This table contains 8 crystals that contain aluminium. Their Fermi velocity and density of states near the Fermi level were computed in VASP with optB88-vdW. Relaxation of the crystal structures was carried out earlier with PBE. Unlike the other columns, the mean atomic mass follows directly from the formula.

| crystal | mean atomic mass (u) | mean Fermi velocity (×10⁵ m/s) | DOS within 0.2 eV of the Fermi level (states/eV per atom) |
|---|---|---|---|
| AlRh (CsCl type) | 65 | 4.875 | 0.296 |
| AlAg (C2/m) | 67 | 9.550 | 0.372 |
| TiTaAlC (R3m) | 67 | 3.554 | 0.328 |
| AlCuTe2 (R-3m) | 86 | 5.365 | 0.469 |
| Al2Cu (CdI2 type) | 39 | 10.494 | 0.228 |
| LaMgAlAu (F-43m) | 97 | 6.593 | 0.454 |
| AlPt (CsCl type) | 111 | 9.334 | 0.336 |
| AlNi (R-3m) | 43 | 6.477 | 0.393 |

The values show no evident connection between the Fermi velocity and the density of states near the Fermi level. The Fermi velocity ranges from 3.554 ×10⁵ m/s for TiTaAlC to 10.494 ×10⁵ m/s for Al2Cu.